The maximum shift of a host atom and defect formation energy in this table rest on calculations with PET-OMAD-S in UPET and cover 9 point defects in crystals that contain germanium.

```
crystal    crystal structure                                                defect  max. shift of a host atom (Å)  defect formation energy (eV)
SiGe4Sn3                P3m1                   Ge-on-Si antisite, cell of 32 atoms                          0.040                         −0.16
SiGe5                   P3m1                   Ge-on-Si antisite, cell of 24 atoms                          0.044                         −0.05
Si3Ge13                   Cm                     Li interstitial, cell of 33 atoms                          0.093                         −0.10
SrPd2Ge2              I4/mmm                      H interstitial, cell of 26 atoms                          0.101                          0.18
Ti2Si3Ge                  C2  Ti vacancy (next to 2 Ge and 8 Si), cell of 35 atoms                          0.178                          3.75
Ta5Ge3                I4/mcm            Ta vacancy (4-fold site), cell of 31 atoms                          0.218                          1.65
GeSe                     R3m                     Cu interstitial, cell of 33 atoms                          0.298                          0.98
Si7Ge                   Amm2                      H interstitial, cell of 33 atoms                          0.448                          1.21
Si2Ge7Sn5                R3m                      H interstitial, cell of 43 atoms                          1.961                          0.93
```

Of all entries, the H interstitial in Si2Ge7Sn5 has the largest maximum shift of a host atom (1.961 Å) and the Ge-on-Si antisite in SiGe4Sn3 the smallest maximum shift of a host atom (0.040 Å). A larger maximum shift of a host atom generally goes along with a higher defect formation energy in this table, although the trend is not strict. The H interstitial in Si2Ge7Sn5 runs against this trend. Its maximum shift of a host atom is larger than that of the Ti vacancy in Ti2Si3Ge (1.961 Å against 0.178 Å), yet its defect formation energy is lower (0.93 eV against 3.75 eV). The defects are neutral, and their energies refer to atoms exchanged with the pure elements.